**Data set of crystals that contain fluorine: formation energy, density and volume per atom**

The formation energy, density and volume per atom listed here for 8 crystals that contain fluorine are calculated values. We obtained them with PET-MAD-S 1.6 in UPET. No calculation went into the mean atomic mass. It is derived from the formula of each crystal.

```
crystal   structure  mean atomic mass (u)  formation energy (eV/atom)  density (g/cm³)  volume per atom (Å³)
LiGaPdF6      P-31c                 33.01                     -2.3701            4.835                  11.3
CuF2         P2_1/c                 33.85                     -1.7108            4.916                  11.4
Na3ScF6      P2_1/c                 22.79                     -3.5503            2.944                  12.9
ZnCdF4         Cmmm                 42.30                     -2.5281            5.269                  13.3
NaTlGeF6      F-43m                 46.00                     -2.6957            4.863                  15.7
PbF2           Pnma                 81.73                     -2.5885            8.437                  16.1
GeF2       P4_12_12                 36.88                     -2.1904            3.667                  16.7
Au4AsF        P-43m                146.97                      0.0111           10.193                  23.9
```

Across the table, a higher density tends to go with a higher mean atomic mass. LiGaPdF6 and GeF2 are an example where the tendency fails: the density of LiGaPdF6 is higher (4.835 g/cm³ against 3.667 g/cm³), and still its mean atomic mass, 33.01 u, is lower than the 36.88 u found for GeF2. For GeF2 the atoms are heavier than for LiGaPdF6, but they are spread over more space (16.7 Å³ per atom against 11.3 Å³). This makes GeF2 the less dense one.